The table lists effective electron mass and band gap for 14 crystals that contain silicon, calculated with LAK in VASP 6.6.1. Structures were relaxed beforehand with r2SCAN.

```
crystal       structure  electron mass (mₑ)  band gap (eV)
SiO2           P6_3/mmc                0.61           5.59
SiO2              Fd-3m                0.61           5.57
HfSiO4            P-6m2                0.64           4.85
LiGaSiO4           C2/m                0.43           4.63
ZrHfSi2O8            P2                1.64           4.38
HfSi5N8             I-4                0.83           4.31
Si2GeSnO8            P1                0.60           4.02
Hf3SiO8            Immm                0.90           3.49
SnSiO4               Pc                0.58           3.47
SiGe5N8             I-4                0.28           3.27
Mg2Zn2SiGeO8         Cm                0.36           2.97
SiSn3O8            P2/m                0.27           2.60
SiGeSn2O8          Pmmm                0.27           2.57
GaCuSi2O6            R3                0.38           0.82
```

A larger effective electron mass mostly goes with a larger band gap. One case against the tendency is ZrHfSi2O8 versus SiO2 (P6_3/mmc): effective electron mass 1.64 mₑ against 0.61 mₑ, but band gap 4.38 eV against 5.59 eV, so the band gap of ZrHfSi2O8 is smaller. Hf3SiO8 is another exception: its effective electron mass is larger than that of LiGaSiO4 (0.90 mₑ against 0.43 mₑ), yet its band gap is smaller (3.49 eV against 4.63 eV). Crystals that contain hafnium (4 in all) average 1.00 mₑ in effective electron mass, against 0.44 mₑ for the remaining ones. Some of these crystals exist only on paper, and calculations of this kind do not show which can be made.